## Calculated volume per atom and minimum optical phonon frequency of crystals that contain potassium

This table gives volume per atom and minimum optical phonon frequency for 16 crystals that contain potassium, all values calculated with PBEsol in VASP.

```
crystal           structure  volume per atom (Å³)  min. optical phonon at Γ (cm⁻¹)
KNaAl2Ge2              P4mm                 23.40                               69
KNi2Se2              I4/mmm                 19.27                               50
KBi4IO6              P6/mmm                 25.27                              -75
KAuF4                I4/mcm                 17.18                               50
K3AuO                 Pm-3m                 28.20                               46
KAg2SbTe4             I-42m                 35.11                              -32
K3As               P6_3/mmc                 36.55                               47
KLiSe2             P6_3/mmc                 25.56                              -31
K2S            antifluorite                 33.00                              127
KCdI3      cubic perovskite                 40.35                              -37
KNaS                   Pnma                 24.58                               84
K6Br3N                Fm-3m                 38.02                              -57
KAl2Ga                F-43m                 21.35                              107
K3LaI6                Fm-3m                 51.72                              -51
K2Te           antifluorite                 44.27                              105
KHf2AlO6             P4/mmm                 13.04                             -342
```

The minimum optical phonon frequency ranges from -342 cm⁻¹ for KHf2AlO6 to 127 cm⁻¹ for K2S. Minimum optical phonon frequency and volume per atom are not clearly related in these crystals.

The minimum optical phonon frequency of KAl2Ga (107 cm⁻¹) is close to that of K2Te (105 cm⁻¹), while the volume per atom is 21.35 Å³ and 44.27 Å³ respectively. For the 3 crystals that contain oxygen, the mean minimum optical phonon frequency is -124 cm⁻¹, against 33 cm⁻¹ for the others.

The table reports imaginary phonon frequencies with a negative sign. A structure with such a frequency is not stable in the form considered. Whether each of these crystals can be made is not shown by such calculations. Some of them exist only on paper.